**Calculated lattice parameter a, band gap and formation energy of crystals with the wurtzite structure**

The lattice parameter a, band gap and formation energy of 13 crystals with the wurtzite structure appear in the table that follows. They come from calculations with PBEsol, carried out in SIESTA 5.4.2. We should add that the mean atomic mass comes from the formula of each crystal rather than from the calculations.

```
crystal  a (Å)  mean atomic mass (u)  band gap (eV)  formation energy (eV/atom)
SiC      3.089                  20.0          2.134                     -0.2433
AlN      3.119                  20.5          4.171                     -1.6389
AlP      3.878                  29.0          1.843                     -0.5696
CuF      2.780                  41.3          0.154                     -0.8940
SiGe     3.925                  50.4          0.410                      0.0340
NbN      3.156                  53.5          0.000                     -1.1261
ZrS      3.474                  61.6          0.000                     -1.2691
InN      3.566                  64.4          0.000                     -0.1500
SnC      3.574                  65.4          1.031                      0.8172
GaGe     3.789                  71.2          0.000                      0.1847
InSi     3.987                  71.5          0.000                      0.4845
SiSn     4.245                  73.4          0.151                      0.1500
InAs     4.322                  94.9          0.000                     -0.2117
```

As a general tendency, where the mean atomic mass is higher, the lattice parameter a is larger too. Compare ZrS with AlP: ZrS has the higher mean atomic mass, 61.6 u as against 29.0 u, and yet its lattice parameter a (3.474 Å) is smaller than that of AlP (3.878 Å). Likewise, InN has a higher mean atomic mass than SiGe (64.4 u and 50.4 u respectively), while its lattice parameter a is smaller (3.566 Å and 3.925 Å). The lattice parameter a is largest for InAs (4.322 Å) and smallest for CuF (2.780 Å). Of the crystals listed, 3 contain indium. Their mean lattice parameter a is 3.958 Å, against 3.503 Å for the others.